### Calculated density, formation energy and minimum direct gap for a set of crystals of three elements

The density, formation energy and minimum direct gap shown below for 13 crystals of three elements were calculated with mBEEF, with every run done in VASP.

```json
[
  {"crystal": "GaIn3N4", "structure": "P-43m", "density (g/cm³)": 6.7, "formation energy (eV/atom)": -0.112, "minimum direct gap (eV)": 0.27},
  {"crystal": "CdSiAs2", "structure": "I-42d", "density (g/cm³)": 5.0, "formation energy (eV/atom)": -0.193, "minimum direct gap (eV)": 1.17},
  {"crystal": "NaLi2Sb", "structure": "Heusler", "density (g/cm³)": 3.5, "formation energy (eV/atom)": -0.656, "minimum direct gap (eV)": 2.68},
  {"crystal": "Al2CS", "structure": "P-4m2", "density (g/cm³)": 2.7, "formation energy (eV/atom)": -0.701, "minimum direct gap (eV)": 1.84},
  {"crystal": "CdZnS2", "structure": "I-42d", "density (g/cm³)": 4.4, "formation energy (eV/atom)": -0.817, "minimum direct gap (eV)": 2.28},
  {"crystal": "KInSe2", "structure": "R-3m", "density (g/cm³)": 4.7, "formation energy (eV/atom)": -0.933, "minimum direct gap (eV)": 1.96},
  {"crystal": "TiRhAs", "structure": "half-Heusler", "density (g/cm³)": 7.6, "formation energy (eV/atom)": -1.048, "minimum direct gap (eV)": 1.78},
  {"crystal": "LiAlS2", "structure": "P6_3/mmc", "density (g/cm³)": 2.1, "formation energy (eV/atom)": -1.207, "minimum direct gap (eV)": 3.11},
  {"crystal": "LaScSe3", "structure": "Pnma", "density (g/cm³)": 5.3, "formation energy (eV/atom)": -2.058, "minimum direct gap (eV)": 1.82},
  {"crystal": "SnSiO4", "structure": "I-4", "density (g/cm³)": 3.2, "formation energy (eV/atom)": -2.281, "minimum direct gap (eV)": 3.99},
  {"crystal": "LaGaO3", "structure": "cubic perovskite", "density (g/cm³)": 7.3, "formation energy (eV/atom)": -2.898, "minimum direct gap (eV)": 4.25},
  {"crystal": "Mg4ClF7", "structure": "Pm", "density (g/cm³)": 2.7, "formation energy (eV/atom)": -3.476, "minimum direct gap (eV)": 5.36},
  {"crystal": "Ca4ClF7", "structure": "Pm", "density (g/cm³)": 2.8, "formation energy (eV/atom)": -3.930, "minimum direct gap (eV)": 6.78}
]
```

Ca4ClF7 has the largest minimum direct gap in the set, at 6.78 eV, while the smallest minimum direct gap belongs to GaIn3N4, at 0.27 eV. In this set, a larger minimum direct gap generally comes with a lower formation energy, although the relation is not strict. Compare NaLi2Sb and TiRhAs. The minimum direct gap of NaLi2Sb (2.68 eV) is larger than that of TiRhAs (1.78 eV), but the formation energy of NaLi2Sb (−0.656 eV/atom) is higher than that of TiRhAs (−1.048 eV/atom).